## Poisson's ratio, volume per atom, bulk modulus and band gap for a set of crystals of two elements

The Poisson's ratio, volume per atom, bulk modulus and band gap of 8 crystals of two elements are listed below. They were computed with the unnamed plane-wave code, using r2SCAN+D3(BJ).

```
crystal  structure  Poisson's ratio  volume per atom (Å³)  bulk modulus (GPa)  band gap (eV)
TiO2      I4_1/amd            0.359                11.308               200.8            2.5
ZrTe2         Pa-3            0.337                30.090                68.5            0.0
PdTe2    CdI2 type            0.303                24.343                63.1            0.0
NbS2          Cmcm            0.299                19.599                53.6            0.0
GeS2      P4_2/nmc            0.261                22.175                33.7            1.5
HgS         P3_221            0.247                24.065                22.7            1.7
SiS2      P4_2/nmc            0.246                20.778                37.0            1.9
As2Te3        R-3m            0.225                28.123                34.7            0.3
```

The Poisson's ratio and the bulk modulus tend to rise together. Where the Poisson's ratio is higher, the bulk modulus is mostly higher too. GeS2 does not fit the pattern when set beside SiS2. Its Poisson's ratio is higher (0.261 against 0.246). Its bulk modulus is lower (33.7 GPa against 37.0 GPa). HgS and As2Te3 also depart from the trend. With 0.247, HgS has a higher Poisson's ratio than As2Te3, which has 0.225. The bulk modulus of HgS (22.7 GPa) is still lower than the bulk modulus of As2Te3 (34.7 GPa). The bulk modulus averages 36.8 GPa over the 4 crystals that contain sulfur. Over the rest it averages 91.8 GPa.